## Comparison of outward shift of the neighbours, maximum shift of a host atom, gap between filled and empty levels and defect formation energy across sulfur vacancies

The values of outward shift of the neighbours, maximum shift of a host atom, gap between filled and empty levels and defect formation energy shown here for 11 sulfur vacancies come from PBE+D3(BJ) calculations carried out in VASP.

| crystal | crystal structure | defect | mean outward shift of neighbours (Å) | max. shift of a host atom (Å) | gap between filled and empty levels (eV) | defect formation energy (eV) |
|---|---|---|---|---|---|---|
| WSeS | P-6m2 | S vacancy, cell of 23 atoms | -0.04 | 0.04 | 0.23 | 3.733 |
| WMoTeS3 | P3m1 | S vacancy (site 2 of 3), cell of 23 atoms | -0.01 | 0.06 | 0.00 | 3.547 |
| W5Se4S6 | Cm | S vacancy (site 5 of 6), cell of 29 atoms | -0.04 | 0.10 | 0.58 | 3.499 |
| W3MoS8 | Imm2 | S vacancy (site 2 of 4), cell of 23 atoms | -0.04 | 0.05 | 0.45 | 3.457 |
| WMo3Se4S4 | P3m1 | S vacancy (site 3 of 4), cell of 35 atoms | 0.01 | 0.09 | 0.06 | 3.409 |
| Ga4TeSeS2 | P3m1 | S vacancy (site 1 of 2), cell of 31 atoms | -0.13 | 0.13 | 0.00 | 3.343 |
| WMoS4 | P-6m2 | S vacancy (next to 3 Mo), cell of 23 atoms | -0.03 | 0.04 | 0.17 | 3.327 |
| WMo2S6 | Cm | S vacancy (site 4 of 6), cell of 26 atoms | -0.02 | 0.07 | 0.41 | 3.142 |
| ZnIn2S4 | R3m | S vacancy (next to 3 In), cell of 27 atoms | -0.31 | 0.31 | 0.00 | 1.989 |
| MoS2 | R3m | S vacancy (site 2 of 2), +1.5% biaxial strain in the (0001) plane, cell of 35 atoms | -0.01 | 0.07 | 0.21 | 1.817 |
| Sn2SeS3 | P3m1 | S vacancy (site 1 of 3), cell of 23 atoms | 0.02 | 0.67 | 0.43 | 1.817 |

Set against each other, the defect formation energy and the outward shift of the neighbours of these crystals show no clear connection. The S vacancy in WMo3Se4S4 and the S vacancy in Ga4TeSeS2 have almost the same defect formation energy (3.409 eV and 3.343 eV), but their outward shift of the neighbours differs clearly: 0.01 Å against -0.13 Å. Averaged over the 6 entries that contain molybdenum, the outward shift of the neighbours comes to -0.02 Å, against -0.10 Å for the remaining crystals. The S vacancy in Sn2SeS3 has the largest outward shift of the neighbours in the table, at 0.02 Å, while the S vacancy in ZnIn2S4 has the smallest outward shift of the neighbours, at -0.31 Å. All defects are taken as neutral, with energies referred to the pure elements for any atoms added or removed.